Point defects in crystals that contain germanium: change in volume per atom and distance to the site's neighbours

The table lists the change in volume per atom and distance to the site's neighbours of 8 point defects in crystals that contain germanium, calculated with MS2 in VASP 6.6.1.

\begin{tabular}{lrrrr}
\hline
crystal & crystal structure & defect & change in volume (\%) & mean distance to neighbours (Å) \\
\hline
Si3Ge2Sn & P3m1 & P-doped, +1\% biaxial strain in the (0001) plane, cell of 24 atoms & -1.350 & 2.3734 \\
SiGe & Pmma & In-doped, cell of 32 atoms & 1.806 & 2.5564 \\
CoGe & P2\_13 & Cu-doped, cell of 32 atoms & 0.744 & 2.6237 \\
Zr2SiGe & P2\_1/m & 25\% Nb & -3.177 & 2.7650 \\
Si2Ge & P3m1 & As-doped, cell of 36 atoms & 0.092 & 2.4451 \\
NiPdGe & P4/nmm & 25\% Co & -0.122 & 2.4146 \\
WGe2 & I4/mmm & Mo-doped, cell of 27 atoms & 0.043 & 2.7023 \\
Mg2Ge & antifluorite & Ga-doped, cell of 24 atoms & -0.857 & 2.7262 \\
\hline
\end{tabular}

No clear link between change in volume per atom and distance to the site's neighbours appears in these data. At 1.806 %, the change in volume per atom of In-doped SiGe is the largest in the table. At −3.177 %, that of Zr2SiGe with 25% Nb is the smallest.